## Young's modulus and Debye temperature of crystals that contain oxygen

For 14 crystals that contain oxygen we computed the Young's modulus and Debye temperature with SevenNet-l3i5 in SevenNet, and the results are collected in the table. The mean atomic mass in the table is not a result of the calculations but follows directly from the formula.

\begin{tabular}{lrrr}
\hline
crystal & Young's modulus (GPa) & elastic Debye temperature (K) & mean atomic mass (u) \\
\hline
KRu2BiO6 (Imm2) & 58 & 244.54 & 54.62 \\
La2SeSO2 (Cmc2\_1) & 88 & 295.63 & 70.14 \\
La4B2O5 (C2/m) & 128 & 365.77 & 59.75 \\
Na4InBH8Cl2O8 (P-4m2) & 42 & 373.43 & 17.69 \\
ScAlSiO (R-3m) & 77 & 409.64 & 29.01 \\
LaYFe2O6 (P-3m1) & 130 & 422.55 & 43.55 \\
Sc2HfSiO7 (Cm) & 118 & 434.06 & 37.13 \\
Y2TaNbO8 (P2) & 160 & 445.47 & 48.30 \\
MgZnO2 (R3m) & 114 & 465.90 & 30.42 \\
Sr2Ti2O5 (P4/mmm) & 163 & 509.26 & 39.00 \\
Na2ZnGeO4 (C2/m) & 144 & 515.73 & 31.00 \\
HfTiSn2O8 (C2/m) & 233 & 528.17 & 49.31 \\
BaHfAl2O6 (P4/mmm) & 271 & 578.39 & 46.58 \\
Al3GaO6 (R3) & 309 & 824.98 & 24.67 \\
\hline
\end{tabular}

If you compare two crystals from the table, the one with the higher Young's modulus usually also has the higher Debye temperature. Compare LaYFe2O6 with MgZnO2. Although LaYFe2O6 has a higher Young's modulus (130 GPa versus 114 GPa), its Debye temperature is lower (422.55 K versus 465.90 K). If we split the table into the 3 crystals that contain aluminium and the rest, the mean Debye temperature comes out at 604.34 K and 418.23 K respectively.